## Crystals of the CdI2 type: minimum optical phonon frequency, maximum zone-centre phonon frequency without LO shift and lattice parameter a

The table below collects the minimum optical phonon frequency, maximum zone-centre phonon frequency without LO shift and lattice parameter a of 17 crystals of the CdI2 type, all of them calculated with rev-vdW-DF2 in CP2K 2026.2.

```
crystal  min. optical phonon at Γ (cm⁻¹)  max. phonon at Γ, no LO shift (cm⁻¹)  a (Å)
VS2                                243.4                                 430.3  3.176
NbS2                               219.1                                 392.9  3.366
SnS2                               185.9                                 319.0  3.742
Al2Ni                              165.7                                 348.4  2.805
PtSe2                              161.7                                 216.8  3.789
TiS2                               152.1                                 365.1  3.391
IrSe2                              149.7                                 212.5  3.701
NbSe2                              144.4                                 299.6  3.477
Ta2C                               126.2                                 652.0  3.105
GeSe2                              109.4                                 257.2  3.666
CoTe2                              107.1                                 204.6  3.796
PtTe2                              106.6                                 164.5  4.091
BaGe2                              101.1                                 195.4  4.322
HfTe2                               87.7                                 179.3  3.974
BaSn2                               87.6                                 142.5  4.784
NiTe2                               81.8                                 210.6  3.900
PdTe2                               78.7                                 178.7  4.104
```

Comparing the maximum zone-centre phonon frequency without LO shift with the lattice parameter a, one finds that a higher maximum zone-centre phonon frequency without LO shift goes with a smaller lattice parameter a in most of the table. The tendency does not hold everywhere. Compared with Al2Ni, VS2 has the higher maximum zone-centre phonon frequency without LO shift (430.3 cm⁻¹ against 348.4 cm⁻¹) but a lattice parameter a that is larger, 3.176 Å against 2.805 Å. The tendency is broken as well by SnS2 and GeSe2. Of the two, SnS2 has the higher maximum zone-centre phonon frequency without LO shift (319.0 cm⁻¹ against 257.2 cm⁻¹), whereas its lattice parameter a is larger: 3.742 Å for SnS2 and 3.666 Å for GeSe2.